**Films that contain tantalum: calculated work function and mean nearest-neighbour distance**

Listed below are the work function and mean nearest-neighbour distance of 13 films that contain tantalum. All values were calculated at the PBE level, with VASP 6.6.1 used throughout.

```
crystal        crystal structure                     film  work function (eV)  mean nearest-neighbour distance (Å)
TaNbW2(001)                 C2/c                    9.2 Å                 4.7                               2.7116
TaN(10-10)                 P-62m                   10.6 Å                 3.8                               2.0293
TaMo(010)                   Cmmm                    7.0 Å                 4.7                               2.7544
TaW2Mo2(010)                Fmm2                    4.5 Å                 4.6                               2.5989
Ta5As3P2(100)                  –    9 Å, P at the surface                 4.7                               2.5244
TaNbN(100)                P4/nmm                    7.9 Å                 3.6                               2.1337
TaNbN2(11-20)              P-6m2                    4.5 Å                 4.1                               2.0330
TaPd3(100)                I4/mmm                    3.9 Å                 4.9                               2.6360
TaTe4(100)                P4/mcc                   13.2 Å                 4.8                               2.9005
HfTa2C3(001)                Immm                    9.6 Å                 4.3                               2.2124
Ta2N(10-10)            CdI2 type                   13.4 Å                 4.0                               2.1452
HfTaNbC3(110)               I4mm                    6.8 Å                 3.4                               2.1867
Ta2W3(110)                     –  11 Å, Ta at the surface                 4.8                               2.7532
```

The mean nearest-neighbour distance and the work function are found to rise together in most cases. A departure from this tendency is seen for TaMo(010) and TaPd3(100). Although the mean nearest-neighbour distance of TaMo(010) (2.7544 Å) is larger than that of TaPd3(100) (2.6360 Å), its work function is smaller, at 4.7 eV against 4.9 eV.